For 10 fluorine vacancies, the maximum atomic spin moment and maximum gap near the Fermi level were calculated with HSE06@PBE using GPAW, and the results are collected in the table below. Structural relaxation had been carried out beforehand with PBE, and the resulting structures were used without further change.

| crystal | crystal structure | defect | max. spin moment of an atom (μB) | max. gap near the Fermi level (eV) |
|---|---|---|---|---|
| BaF2 | fluorite | F vacancy, cell of 23 atoms | 0.024 | 6.66 |
| CaF2 | fluorite | F vacancy, cell of 23 atoms | 0.028 | 6.78 |
| MgF2 | Imma | F vacancy (3-fold site), cell of 23 atoms | 0.034 | 6.42 |
| BaSrF4 | Pmn2_1 | F vacancy (next to 3 Ba and 1 Sr), cell of 23 atoms | 0.035 | 6.57 |
| KH3F4 | R-3c | F vacancy (next to 3 H), cell of 31 atoms | 0.061 | 6.37 |
| BeF2 | P3_121 | F vacancy, cell of 26 atoms | 0.066 | 6.22 |
| LuF3 | P-3c1 | F vacancy (next to 9 F and 3 Lu), cell of 23 atoms | 0.080 | 7.28 |
| AlF3 | Cmcm | F vacancy (site 4 of 4), cell of 23 atoms | 0.100 | 5.91 |
| MgZnF4 | Cmmm | F vacancy (next to 2 Mg and 1 Zn), −2% biaxial strain in the (001) plane, cell of 23 atoms | 0.282 | 4.53 |
| TlBiF4 | P2_1 | F vacancy (site 2 of 4), cell of 23 atoms | 0.298 | 2.11 |

A tendency can be observed for the maximum atomic spin moment to be smaller in crystals whose maximum gap near the Fermi level is larger, though not without exceptions. The F vacancy in LuF3 departs from this tendency: its maximum gap near the Fermi level is larger than that of the F vacancy in MgF2 (7.28 eV against 6.42 eV), yet its maximum atomic spin moment is larger (0.080 μB against 0.034 μB). Among these crystals, the maximum atomic spin moment is largest for the F vacancy in TlBiF4 (0.298 μB) and smallest for the F vacancy in BaF2 (0.024 μB).